# A survey of crystals that contain silver: computed elastic constant C44 and density

The following table reports calculated values of the elastic constant C44 and density for 14 crystals that contain silver, obtained at the MACE-MPA-0 level in MACE.

```
crystal              C44 (GPa)  density (g/cm³)
Al5GaAg6O12 (P-31m)         31              6.2
ScAgSO (P3m1)               11              4.5
Ag2AuSn (F-43m)             27             11.3
Zn2AgAu (Heusler)           46             11.3
Li4ZnAg2Sn (R3m)            16              5.2
AgAu2Sn (F-43m)             21             13.1
VAg3 (Cu3Au type)           38              8.8
CaAg4Bi2 (R-3m)              4              8.9
NiCu2Ag (P4mm)              71              9.2
TiAlAg (P3m1)               28              5.9
ErCoAgB2 (I-4m2)             4              9.4
TiAlCoAg (P4mm)             68              6.9
Ag5Sn (R32)                 18              9.6
Co5CuAg6 (P3m1)             28              9.4
```

ScAgSO has the lowest density in the table, 4.5 g/cm³, whereas that of AgAu2Sn, 13.1 g/cm³, is the highest. Across the table, the density and the elastic constant C44 appear largely unrelated. A mean density of 11.9 g/cm³ is found for the 3 crystals that contain gold, whereas the others reach an average of 7.6 g/cm³. Although the densities of VAg3 (8.8 g/cm³) and CaAg4Bi2 (8.9 g/cm³) are almost equal, their elastic constants C44 differ markedly, at 38 GPa and 4 GPa.